# Crystals that contain niobium, calculated minimum direct gap and formation energy

For 11 crystals that contain niobium, we calculated the minimum direct gap and formation energy with PBE, using VASP 6.6.1. The results are collected in the table below.

| crystal | structure | minimum direct gap (eV) | formation energy (eV/atom) |
|---|---|---|---|
| Ca2ScNbO6 | I4/m | 3.21 | -3.116 |
| LaScNb2O8 | C2 | 3.44 | -3.092 |
| K3Ta2NbO9 | P-3m1 | 2.07 | -2.632 |
| NaLiTaNbO6 | C2 | 3.94 | -2.598 |
| K2TaNbO6 | P-31c | 3.79 | -2.597 |
| Y4NbBi2SbO14 | C2/m | 2.19 | -2.589 |
| Li2TaNbS6 | Pmc2_1 | 0.60 | -1.038 |
| Li2NbPS6 | R3 | 1.14 | -0.649 |
| TaNbAg2S6 | Pmc2_1 | 0.46 | -0.632 |
| Na4NbSbAs4 | I222 | 1.29 | -0.352 |
| NbTlC2 | P6_3mc | 0.46 | 0.819 |

- Although the formation energy of K3Ta2NbO9 (-2.632 eV/atom) is close to that of K2TaNbO6 (-2.597 eV/atom), their minimum direct gap differs clearly, 2.07 eV for K3Ta2NbO9 and 3.79 eV for K2TaNbO6.
- As a rule, the minimum direct gap tends to be smaller where the formation energy is higher.
- An example that does not fit is NaLiTaNbO6, whose formation energy (-2.598 eV/atom) is higher than that of Ca2ScNbO6 (-3.116 eV/atom), although its minimum direct gap (3.94 eV) is larger than that of Ca2ScNbO6 (3.21 eV).
- A further exception is K2TaNbO6 compared with K3Ta2NbO9. The formation energy of K2TaNbO6 is higher (-2.597 eV/atom versus -2.632 eV/atom), while its minimum direct gap is larger (3.79 eV versus 2.07 eV).
- The 6 crystals that contain oxygen have a mean minimum direct gap of 3.11 eV, the others one of 0.79 eV.